**Table of Young's modulus, density and bulk modulus: crystals of four elements**

This table covers 11 crystals of four elements. Their Young's modulus, density and bulk modulus come from SevenNet-l3i5 calculations run in SevenNet 0.13.0.

```
crystal	Young's modulus (GPa)	density (g/cm³)	bulk modulus (GPa)
TiTaV2C4 (P2/c)	404.8	7.952	287.3
Zr3Ti3In2C2 (P4mm)	147.5	6.443	138.8
TaNbAl2O8 (I-4)	138.4	6.349	220.9
GdAlGa2O6 (Cm)	136.3	5.659	125.4
Sc4SeS2O3 (C2)	88.6	3.723	98.3
Al3GaSb2P2 (P-4m2)	73.3	3.808	59.1
SrCaCu2S4 (P4/mmm)	60.1	3.886	62.8
Li2NbSbS6 (R-3)	43.5	3.470	34.1
MgCd2SeS2 (P3m1)	43.2	4.118	48.7
AlGaInSb3 (P3m1)	40.1	4.947	34.6
Cd2Cu2SeS3 (Cm)	33.4	4.862	57.3
```

Crystals with a higher density mostly have a higher bulk modulus as well. The tendency fails for AlGaInSb3 and Sc4SeS2O3. Although AlGaInSb3 has the higher density, 4.947 g/cm³ against 3.723 g/cm³, its bulk modulus of 34.6 GPa is lower than the 98.3 GPa of Sc4SeS2O3. Split by whether they contain sulfur, the crystals differ in mean density: 4.012 g/cm³ for those 5, 5.860 g/cm³ for the others. At 7.952 g/cm³, the density of TiTaV2C4 is the highest in the set, and at 3.470 g/cm³, that of Li2NbSbS6 is the lowest.